Ionisation energy, surface energy and electron affinity for a set of films that contain phosphorus

For 11 films that contain phosphorus, the ionisation energy, surface energy and electron affinity were calculated with r2SCAN, using VASP 6.6.1, and the results are collected in the following table.

```
crystal            crystal structure   film  ionisation energy (eV)  surface energy (J/m²)  electron affinity (eV)
BiPO4(001)                      Cmcm  3.6 Å                   7.384                  0.445                     3.8
AlGaIn3P5(11-20)                 R3m  4.0 Å                   5.827                  0.613                     3.6
Ga3In2As4P(11-20)                R3m  8.2 Å                   5.260                  0.630                     3.9
Al2InP3(11-20)                  P3m1  4.0 Å                   6.115                  0.709                     3.6
AlGa3As3P(010)                    Cm  7.9 Å                   5.419                  0.778                     4.0
AlInP2(11-20)                    R3m  8.0 Å                   5.732                  0.794                     4.0
CaCd2P2(11-20)                 P-3m1  8.5 Å                   4.473                  0.843                     3.4
Al2In2P3N(11-20)                P3m1  5.8 Å                   5.559                  0.852                     4.2
AlGa3P2N2(010)                    Cm  8.8 Å                   5.553                  0.906                     3.8
LuPO4(110)                  I4_1/amd  7.2 Å                   7.786                  1.143                     2.6
B3P2N(100)                      Imm2  6.0 Å                   5.781                  1.236                     4.5
```

The surface energy and the electron affinity show no discernible correlation here. The surface energy is highest for B3P2N(100), at 1.236 J/m², and lowest for BiPO4(001), at 0.445 J/m². With a surface energy of 0.843 J/m², CaCd2P2(11-20) closely matches Al2In2P3N(11-20) (0.852 J/m²), but the electron affinity of CaCd2P2(11-20), 3.4 eV, is clearly distinct from the 4.2 eV of Al2In2P3N(11-20).